A table of minimum direct gap and effective electron mass for crystals that contain sulfur

For 9 crystals that contain sulfur, the minimum direct gap and effective electron mass were calculated with HSE06. The calculations were done in VASP. The table shows the results. The atomic positions and cells were relaxed with PBEsol beforehand. The mean atomic mass depends only on the chemical formula. It is therefore not a calculated property.

```
crystal      structure  mean atomic mass (u)  minimum direct gap (eV)  electron mass (mₑ)
Ag2HgSnSe3S         Cm                   101                      0.5               0.063
In2AgAuS4       P222_1                    83                      0.8               0.108
Zn3CdSe2S2        Cmm2                    66                      2.4               0.163
Zn6TeS5           P31m                    57                      3.0               0.199
Zn3PbSe2S2        Cmm2                    78                      2.5               0.267
NaHS            Pmc2_1                    19                      4.3               0.431
LiHS            Pmc2_1                    13                      4.7               0.486
KHS             Pmc2_1                    24                      4.1               0.502
Ca2Ti2S3O3        Fmm2                    32                      1.3               0.504
```

The columns for effective electron mass and mean atomic mass show a trend. The mean atomic mass mostly decreases as the effective electron mass increases. Comparing Ca2Ti2S3O3 and NaHS shows an exception. The effective electron mass is larger for Ca2Ti2S3O3 (0.504 mₑ) than for NaHS (0.431 mₑ). The mean atomic mass, however, is higher for Ca2Ti2S3O3 (32 u) than for NaHS (19 u). The table spans values of the effective electron mass from 0.063 mₑ to 0.504 mₑ. The top value is found for Ca2Ti2S3O3. The bottom value is found for Ag2HgSnSe3S.